## Density of states near the Fermi level and bulk modulus of crystals of space group P4/mmm

For each of 13 crystals of space group P4/mmm, density of states near the Fermi level and bulk modulus are given. These were obtained with r2SCAN, run in the unnamed code.

```
crystal    DOS within 0.2 eV of the Fermi level (states/eV per atom)  bulk modulus (GPa)
WMoSi2Ge2                                                       0.10                 203
MgHgS2                                                          0.19                  79
Al3Cu                                                           0.28                 106
Ta3NbC4                                                         0.30                 333
Zr3HfN4                                                         0.31                 267
CrMoC2                                                          0.33                 298
AlIn                                                            0.40                  54
Ti2NbAl5                                                        0.44                 125
ZrVC2                                                           0.47                 252
Nb2SiC                                                          0.50                 205
Ta2AlCu                                                         0.69                 178
SnSF2                                                           0.74                  69
ZrAg                                                            0.97                 107
```

Knowing the density of states near the Fermi level of a crystal here says little about its bulk modulus.